For 9 crystals of space group Cmmm we calculated the formation energy, density of states at the Fermi level, volume per atom and density with PBE in CP2K, and the table collects those values.

```
crystal  formation energy (eV/atom)  DOS at the Fermi level (states/eV per atom)  volume per atom (Å³)  density (g/cm³)
TiNbO4                      -2.7507                                          0.7                11.367             4.99
VW                          -0.0537                                          0.9                14.741            13.22
TiNb                         0.0288                                          1.7                17.600             6.64
TiTa                         0.0713                                          1.8                17.680            10.75
HfTa                         0.1746                                          1.7                20.043            14.89
ZrTa                         0.1657                                          1.7                20.247            11.16
TiNbSe4                     -0.8193                                          0.6                23.592             5.36
NbSbSe4                     -0.2829                                          0.3                27.966             5.25
NbBiSe4                     -0.3281                                          0.3                29.133             5.87
```

For the density of states at the Fermi level, the 3 crystals that contain selenium give a mean of 0.4 states/eV per atom, and all the others a mean of 1.4 states/eV per atom. There's a tendency here. Where the density of states at the Fermi level is higher, the formation energy is usually higher as well.

Not every crystal fits, though. TiNbO4 has a density of states at the Fermi level of 0.7 states/eV per atom against 0.3 states/eV per atom for NbSbSe4, but its formation energy, at -2.7507 eV/atom, is lower than the -0.2829 eV/atom of NbSbSe4. There is another exception in TiTa and HfTa. Of the two, TiTa has the higher density of states at the Fermi level, 1.8 states/eV per atom against 1.7 states/eV per atom, yet its formation energy is lower than that of HfTa: 0.0713 eV/atom compared with 0.1746 eV/atom.